## Data for crystals of space group P4/mmm that contain ruthenium: elastic constant C33, elastic constant C13, formation energy and elastic constant C44

Below are 10 crystals of space group P4/mmm that contain ruthenium with their elastic constant C33, elastic constant C13, formation energy and elastic constant C44. All values are calculated, with PBEsol in the unnamed code.

| crystal | C33 (GPa) | C13 (GPa) | formation energy (eV/atom) | C44 (GPa) |
|---|---|---|---|---|
| Nb2CuRu | 242.2 | 189.0 | −0.0113 | 76 |
| Co2RuMo | 469.6 | 206.9 | −0.0233 | 219 |
| Ta2NbRu3 | 348.5 | 199.7 | −0.2727 | 76 |
| TiNb2Ru3 | 324.1 | 211.9 | −0.3735 | 81 |
| PdRuSi2 | 241.9 | 192.1 | −0.4802 | 61 |
| Ti2TaNbRu4 | 325.9 | 211.0 | −0.4969 | 88 |
| Ti3Ru2Mo | 368.4 | 135.9 | −0.5297 | 79 |
| Ti2NbRu3 | 379.7 | 175.4 | −0.5735 | 91 |
| Al5Ni2PtRu2 | 318.6 | 141.2 | −0.7217 | 109 |
| Al3Rh2Ru | 379.4 | 134.0 | −0.9700 | 121 |

The elastic constant C44 of Co2RuMo, 219 GPa, is the highest in the table, and that of PdRuSi2, 61 GPa, is the lowest. Crystals with a higher elastic constant C33 mostly have a higher elastic constant C44 as well.

One deviation concerns Ti3Ru2Mo and Al5Ni2PtRu2: with 368.4 GPa against 318.6 GPa, Ti3Ru2Mo has the higher elastic constant C33, yet its elastic constant C44, 79 GPa, is lower than the 109 GPa of Al5Ni2PtRu2. Ta2NbRu3 and TiNb2Ru3 also go against the tendency: Ta2NbRu3 has the higher elastic constant C33 (348.5 GPa against 324.1 GPa), yet its elastic constant C44 is lower than that of TiNb2Ru3 (76 GPa against 81 GPa).